Using the unnamed code with PBEsol, we calculated the maximum shift of a host atom, defect formation energy and outward shift of the neighbours for 11 point defects in crystals that contain sodium. The table shows what came out.

| crystal | crystal structure | defect | max. shift of a host atom (Å) | defect formation energy (eV) | mean outward shift of neighbours (Å) |
|---|---|---|---|---|---|
| NaTiO2 | R3m | O vacancy (3-fold site), cell of 27 atoms | 0.04 | 5.9 | 0.01 |
| Na6BrCl5 | C2/m | Na vacancy (next to 1 Br and 5 Cl), cell of 35 atoms | 0.17 | 4.8 | 0.08 |
| Na6MnCl8 | Fm-3m | Na vacancy, cell of 29 atoms | 0.19 | 3.2 | 0.08 |
| Na2PS3 | C2/m | Na vacancy (site 2 of 2), cell of 35 atoms | 0.26 | 3.1 | 0.01 |
| NaMgAs | P4/nmm | Mg vacancy, cell of 47 atoms | 0.22 | 3.1 | 0.10 |
| NaLiAl2Se4 | C222_1 | Na vacancy, cell of 31 atoms | 0.49 | 3.0 | -0.11 |
| NaPt3B | P6/mmm | Na vacancy (14-fold site), cell of 29 atoms | 0.40 | 1.6 | -0.05 |
| Na2SeO4 | Fddd | O vacancy, cell of 27 atoms | 0.28 | 1.4 | -0.21 |
| Na6BiP | P-6m2 | Na vacancy (11-fold site), cell of 23 atoms | 0.51 | 1.0 | -0.11 |
| NaFeAs | P4/nmm | Na vacancy, cell of 23 atoms | 0.10 | 0.9 | -0.01 |
| Na3Bi | Fm-3m | Na vacancy (next to 4 Bi and 4 Na), cell of 31 atoms | 1.02 | 0.2 | -0.48 |

The O vacancy in NaTiO2 has the highest defect formation energy here, 5.9 eV, while the Na vacancy in Na3Bi has the lowest defect formation energy, 0.2 eV. The outward shift of the neighbours and the defect formation energy mostly rise together here. The Mg vacancy in NaMgAs and the O vacancy in NaTiO2 go against this. Although the Mg vacancy in NaMgAs has the larger outward shift of the neighbours of the two, 0.10 Å against 0.01 Å, its defect formation energy is lower, 3.1 eV against 5.9 eV.

All defects are neutral, and their energies refer to atoms exchanged with the pure elements.